## Films with (110) faces: mean nearest-neighbour distance, density of states near the Fermi level, work function and surface energy

The table we put together listed the mean nearest-neighbour distance, density of states near the Fermi level, work function and surface energy of 18 films with (110) faces, all calculated with PBE in VASP.

| crystal | crystal structure | film | mean nearest-neighbour distance (Å) | DOS within 0.2 eV of the Fermi level (states/eV per atom) | work function (eV) | surface energy (J/m²) |
|---|---|---|---|---|---|---|
| LiCoO2(110) | P4/mmm | 4.2 Å | 1.90 | 0.56 | 4.819 | 0.3 |
| CoSi(110) | CsCl type | 9.8 Å | 2.35 | 0.61 | 4.838 | 0.9 |
| LuAu(110) | CsCl type | 20.0 Å | 3.02 | 0.57 | 3.600 | 1.0 |
| HfTiCN(110) | P4/mmm | 9.0 Å | 2.15 | 0.26 | 3.217 | 1.3 |
| Zr2TiN3(110) | I4/mmm | 4.5 Å | 2.16 | 0.51 | 2.484 | 1.3 |
| FeN(110) | zinc blende | 9.0 Å | 1.80 | 0.67 | 5.030 | 1.4 |
| TiAlCo2(110) | P4/mmm | 8.3 Å | 2.46 | 0.52 | 4.467 | 1.8 |
| Pt(110) | fcc | 9.8 Å | 2.70 | 1.90 | 5.231 | 1.8 |
| WMoSi3Ge(110) | P4mm | 4.6 Å | 2.55 | 0.81 | 4.499 | 1.9 |
| ZrTiSi4(110) | F222 | 6.4 Å | 2.50 | 0.53 | 3.967 | 2.0 |
| Al2NiRu(110) | P4/mmm | 4.2 Å | 2.50 | 0.73 | 4.771 | 2.0 |
| AlCo(110) | CsCl type | 10.1 Å | 2.44 | 0.59 | 4.859 | 2.1 |
| ZrN(110) | rock salt | 11.4 Å | 2.22 | 0.43 | 2.829 | 2.6 |
| TiRu(110) | CsCl type | 6.5 Å | 2.62 | 0.76 | 4.568 | 2.6 |
| TiN(110) | rock salt | 13.5 Å | 2.07 | 0.44 | 3.121 | 2.6 |
| RhRe(110) | P4/mmm | 3.8 Å | 2.49 | 1.33 | 4.879 | 2.7 |
| HfN(110) | rock salt | 6.4 Å | 2.18 | 0.43 | 3.521 | 2.7 |
| WMo(110) | P4/mmm | 4.5 Å | 2.58 | 0.97 | 4.472 | 2.9 |

We looked for a link between surface energy and mean nearest-neighbour distance and, for these crystals, did not find a clear one. WMo(110) stood out with the highest surface energy of the set, 2.9 J/m², and LiCoO2(110) with the lowest surface energy, 0.3 J/m². We grouped together the 4 crystals that contain cobalt. Their surface energy averaged 1.3 J/m², while the other crystals averaged 2.1 J/m².